### Calculated formation energy and effective electron mass of crystals that contain nitrogen

The table below contains 17 crystals that contain nitrogen, together with their formation energy and effective electron mass as calculated in VASP with LDA.

```
crystal     structure  formation energy (eV/atom)  electron mass (mₑ)
B4PN3           P-6m2                       -0.41               0.078
AlB2PN2         I-4m2                       -0.82               0.329
YGa2N3         P2_1/m                       -0.88               0.257
ScInN2       I4_1/amd                       -1.11               0.329
HgCN2            R-3m                        0.35               0.528
Al2InN3         P-3m1                       -0.97               0.411
MgZn3C4N8        R-3m                       -0.36               0.651
Hf3GeSn4N8         Pm                       -0.81               0.452
Ge2N2O         Cmc2_1                       -0.86               0.321
Hf3Si3N8         Imm2                       -1.44               0.831
AlGa4N5           R3m                       -0.99               0.206
Al4GaInN6        P3m1                       -1.27               0.340
Si2GeN4            Pm                       -1.10               0.423
CdHgC2N4         R-3m                        0.15               0.643
TiCdN2          I-42d                       -0.91               0.648
Hf3Ge3N8           Pm                       -0.99               0.328
YInN2            R-3m                       -1.08               0.202
```

The formation energy ranges from -1.44 eV/atom for Hf3Si3N8 to 0.35 eV/atom for HgCN2. No clear connection between the effective electron mass and the formation energy can be seen among these crystals. Although the effective electron mass of CdHgC2N4 (0.643 mₑ) is close to that of TiCdN2 (0.648 mₑ), their formation energy differs clearly: 0.15 eV/atom against -0.91 eV/atom. Among the crystals listed, 3 contain carbon. Their mean formation energy is 0.05 eV/atom, compared with -0.97 eV/atom for the rest.